The values of mean nearest-neighbour distance and work function below were calculated, not measured. They cover 12 films with (001) faces and were obtained with LDA in CP2K.

| crystal | crystal structure | film | mean nearest-neighbour distance (Å) | work function (eV) |
|---|---|---|---|---|
| LaC2(001) | I4/mmm | 13.1 Å | 1.70 | 4.304 |
| Mo2C(001) | Pbcn | 10.4 Å | 2.06 | 4.049 |
| Ti2N(001) | I4_1/amd | 6.5 Å | 2.02 | 3.736 |
| MoSiGe(001) | – | 8 Å, Ge at the surface | 2.56 | 4.497 |
| In(001) | – | 11 Å, In at the surface | 3.25 | 4.276 |
| InNi3CuSn(001) | – | 13 Å, In at the surface | 2.46 | 4.423 |
| NiB(001) | Cmcm | 5.9 Å | 1.90 | 5.383 |
| Cu(001) | fcc | 14.3 Å | 2.49 | 4.957 |
| MoSi2(001) | – | 8 Å, Si at the surface | 2.50 | 4.640 |
| ScN(001) | – | 11 Å, Sc at the surface | 2.15 | 4.021 |
| Al(001) | fcc | 12.1 Å | 2.80 | 4.320 |
| TiCoSi(001) | Pnma | 10.2 Å | 2.32 | 3.834 |

Of all entries, NiB(001) has the largest work function (5.383 eV). Ti2N(001) has the smallest (3.736 eV). Between the work function and the mean nearest-neighbour distance, this table shows no clear connection. A similar work function does not mean a similar mean nearest-neighbour distance. LaC2(001) and Al(001) have 4.304 eV and 4.320 eV, but 1.70 Å and 2.80 Å.